## Formation energy, density and mean nearest-neighbour distance for a set of crystals of four elements

Calculations with PBE in VASP gave the formation energy, density and mean nearest-neighbour distance of 9 crystals of four elements, which are listed here. The mean atomic mass is not a calculated result but follows from the formula. The densities here are likely slightly low, as PBE usually overestimates volumes by a small amount. Calculations of this kind say nothing about whether each of these crystals can be prepared. Several are hypothetical.

```
crystal      structure  formation energy (eV/atom)  density (g/cm³)  mean nearest-neighbour distance (Å)  mean atomic mass (u)
Cs4SnPCl3        P-6m2                       -1.22            3.004                                3.324                    88
Al2Ga3InP6          Cm                       -0.44            3.590                                2.392                    47
Cs3Rb3Br2O2       Fmmm                       -1.30            3.721                                3.081                    85
Mg2ZrSnO6       P4/mmm                       -2.01            4.382                                2.192                    35
Ca2VGaO6        P2_1/c                       -2.51            4.409                                1.978                    30
Al3Ga2As3N2         Cm                       -0.43            4.478                                2.121                    47
Cu4AgAs3S4          Pm                       -0.10            4.918                                2.281                    60
Sc4GaInN6         Pmmn                       -1.17            5.373                                2.208                    37
Ag3Bi2SbTe6      P-3m1                       -0.13            7.649                                3.056                   136
```

Crystals with a larger mean nearest-neighbour distance tend to have a higher mean atomic mass. The tendency does not hold for Sc4GaInN6 and Al3Ga2As3N2. The mean nearest-neighbour distance of Sc4GaInN6 is larger, 2.208 Å against 2.121 Å, but its mean atomic mass, 37 u, is lower than that of Al3Ga2As3N2, 47 u.

The mean nearest-neighbour distance of Cs3Rb3Br2O2 (3.081 Å) is close to that of Ag3Bi2SbTe6 (3.056 Å), whereas the mean atomic mass differs markedly, at 85 u and 136 u. Cs4SnPCl3 shows the largest mean nearest-neighbour distance, 3.324 Å, while Ca2VGaO6 shows the smallest mean nearest-neighbour distance, 1.978 Å.